## Point defects in crystals that contain selenium: defect formation energy, density of states near the Fermi level, outward shift of the neighbours and maximum shift of a host atom

Below are 8 point defects in crystals that contain selenium. For each one, the table gives defect formation energy, density of states near the Fermi level, outward shift of the neighbours and maximum shift of a host atom. The values come from PBE+D3(BJ) calculations in VASP 6.6.1.

```
crystal      crystal structure                                                                       defect  defect formation energy (eV)  DOS within 0.4 eV of the Fermi level (states/eV per atom)  mean outward shift of neighbours (Å)  max. shift of a host atom (Å)
HfTiTe2Se2                P3m1                                  Se vacancy (next to 3 Hf), cell of 23 atoms                           3.9                                                       0.49                                   0.0                            0.1
TiMoSe2S2                 P3m1                            Se-on-S antisite (next to 3 Ti), cell of 24 atoms                           0.5                                                       0.27                                   0.0                            0.0
TaSbSe2S2                P-6m2                                          Sb-on-Se antisite, cell of 24 atoms                           1.1                                                       0.32                                   0.2                            0.5
Nb2WMoSe8                 Pmm2                                   Nb vacancy (site 2 of 2), cell of 23 atoms                           5.2                                                       0.60                                   0.0                            0.0
TiSn2Se6                   R-3                                          Ti-on-Sn antisite, cell of 36 atoms                          -2.3                                                       0.42                                  -0.2                            0.2
Pt5Se6S4                    Cm                                   Pt vacancy (site 2 of 5), cell of 29 atoms                           3.1                                                       0.33                                   0.1                            0.2
TaMoSe2S2                P-6m2  Ta-on-Se antisite, −3% biaxial strain in the (0001) plane, cell of 24 atoms                           2.0                                                       0.31                                   0.0                            0.2
Ta2NbTe4Se2                 Cm                            Nb-on-Te antisite (site 2 of 4), cell of 27 atoms                           3.2                                                       0.46                                   0.0                            0.2
```

As a rule, a higher density of states near the Fermi level comes with a higher defect formation energy. The rule is not strict. The tendency does not hold for the Ti-on-Sn antisite in TiSn2Se6 and the Ta-on-Se antisite in TaMoSe2S2. The density of states near the Fermi level is 0.42 states/eV per atom for the Ti-on-Sn antisite in TiSn2Se6 and 0.31 states/eV per atom for the Ta-on-Se antisite in TaMoSe2S2. The defect formation energy is -2.3 eV for the Ti-on-Sn antisite in TiSn2Se6 and 2.0 eV for the Ta-on-Se antisite in TaMoSe2S2, so lower for the Ti-on-Sn antisite in TiSn2Se6.

We treat neutral defects only. Atoms are exchanged with the pure elements.